## Calculated density of states near the Fermi level and Fermi velocity for crystals of two elements

The following table covers 9 crystals of two elements and gives their density of states near the Fermi level and Fermi velocity as calculated with AM05 in Elk 10.4.9. Before these runs, LDA relaxes each crystal structure. We take the mean atomic mass from the formula. It is not a calculation result.

| crystal | mean atomic mass (u) | DOS within 0.2 eV of the Fermi level (states/eV per atom) | mean Fermi velocity (×10⁵ m/s) |
|---|---|---|---|
| TaRe (Cmmm) | 184 | 0.5 | 7.03 |
| TaW (Cmmm) | 182 | 0.7 | 6.94 |
| TaMo (Cmmm) | 138 | 0.6 | 7.18 |
| TaNb (Cmmm) | 137 | 1.3 | 5.59 |
| WSe3 (ReO3 type) | 105 | 0.7 | 6.15 |
| WS3 (ReO3 type) | 70 | 0.6 | 5.60 |
| ZrN (rock salt) | 53 | 0.3 | 10.51 |
| CrN (rock salt) | 33 | 0.8 | 3.38 |
| TiN (rock salt) | 31 | 0.4 | 7.53 |

The density of states near the Fermi level ranges from 0.3 states/eV per atom for ZrN up to 1.3 states/eV per atom for TaNb. The density of states near the Fermi level and the Fermi velocity mostly move in opposite directions across the table. One exception is TaW compared with WS3. Its density of states near the Fermi level is higher (0.7 states/eV per atom against 0.6 states/eV per atom), while its Fermi velocity is higher (6.94 ×10⁵ m/s against 5.60 ×10⁵ m/s).